The electron affinity, surface energy, band gap and mean nearest-neighbour distance given here for 9 films with (010) faces that contain oxygen are calculated values, obtained with PBE in CP2K 2026.2.

\begin{tabular}{lrrrrrr}
\hline
crystal & crystal structure & film & electron affinity (eV) & surface energy (J/m²) & band gap (eV) & mean nearest-neighbour distance (Å) \\
\hline
HfO2(010) & Pca2\_1 & 15.2 Å & 3.382 & 1.95 & 3.7 & 2.05 \\
HfTiO4(010) & P2\_1/m & 5.5 Å & 3.887 & 0.93 & 3.6 & 1.87 \\
ZrHfO4(010) & Cmmm & 6.9 Å & 3.885 & 0.70 & 3.6 & 2.00 \\
TiO2(010) & Pbcn & 11.2 Å & 4.585 & 0.81 & 2.6 & 1.85 \\
Nb2O5(010) & Pmmn & 6.4 Å & 3.926 & 0.61 & 2.0 & 1.87 \\
SiGeO4(010) & Cmmm & 15.3 Å & 5.913 & 0.97 & 1.9 & 1.82 \\
TiGeO4(010) & Cmmm & 6.4 Å & 6.301 & 0.60 & 1.7 & 1.86 \\
Ta2O5(010) & Pmmn & 13.0 Å & 4.332 & 0.67 & 1.2 & 1.90 \\
RbO(010) & Immm & 11.9 Å & 1.478 & 0.24 & 0.9 & 2.17 \\
\hline
\end{tabular}

Among the crystals listed, HfO2(010) has the largest band gap, at 3.7 eV, and RbO(010) the smallest, at 0.9 eV. Crystals with a higher surface energy tend to have a larger band gap as well. The tendency is not followed by SiGeO4(010) and ZrHfO4(010). Although the surface energy of SiGeO4(010) is higher (0.97 J/m² against 0.70 J/m²), its band gap is smaller than that of ZrHfO4(010) (1.9 eV against 3.6 eV). The mean band gap is 3.6 eV among the 3 crystals that contain hafnium and 1.7 eV among the others.